**Results for crystals of four elements: densities of states near the Fermi level**

VASP 6.6.1 was used with PBEsol to calculate the densities of states near the Fermi level of 14 crystals of four elements. The table gives the results. The geometries were not relaxed in these runs. They had been relaxed with PBE before. The mean atomic mass was worked out from the formula. The calculations did not produce it.

```
crystal,structure,mean atomic mass (u),DOS within 0.2 eV of the Fermi level (states/eV per atom)
Ti4TaCN4,Imm2,44.05,0.409
Sr2ZrRuO6,P4/mmm,46.35,0.268
GaInAs2N4,P3m1,48.80,0.130
BaSrNb2O6,P4/mmm,50.68,0.252
Co3NiPtSi5,P4mm,57.10,0.672
Si3Ge2PbC2,Cm,57.59,0.298
GaCdGeH,P3m1,63.94,0.252
GaCoCuAs,Pmn2_1,66.78,0.404
GaFe3Mo3Ge,Pm,74.72,0.733
TiNiPt2Si4,Pm,76.13,0.587
NiRuSiSn,Pmn2_1,76.64,0.444
Fe3Mo3GeSn,Pm,80.84,0.682
Ge2Sn2TeO,P4mm,87.71,0.554
MnFeNiPt,Pmmm,91.14,1.092
```

The density of states near the Fermi level is highest for MnFeNiPt and lowest for GaInAs2N4. The values are 1.092 states/eV per atom and 0.130 states/eV per atom. Crystals with a higher density of states near the Fermi level mostly have a higher mean atomic mass as well. Check Ti4TaCN4 and GaCdGeH for yourself. Ti4TaCN4 has the higher density of states near the Fermi level (0.409 states/eV per atom, against 0.252 states/eV per atom for GaCdGeH), yet its mean atomic mass (44.05 u) is lower than that of GaCdGeH (63.94 u). Compare Ti4TaCN4 and GaCoCuAs. Their density of states near the Fermi level is close, at 0.409 states/eV per atom and 0.404 states/eV per atom. Their mean atomic mass is far apart, at 44.05 u and 66.78 u.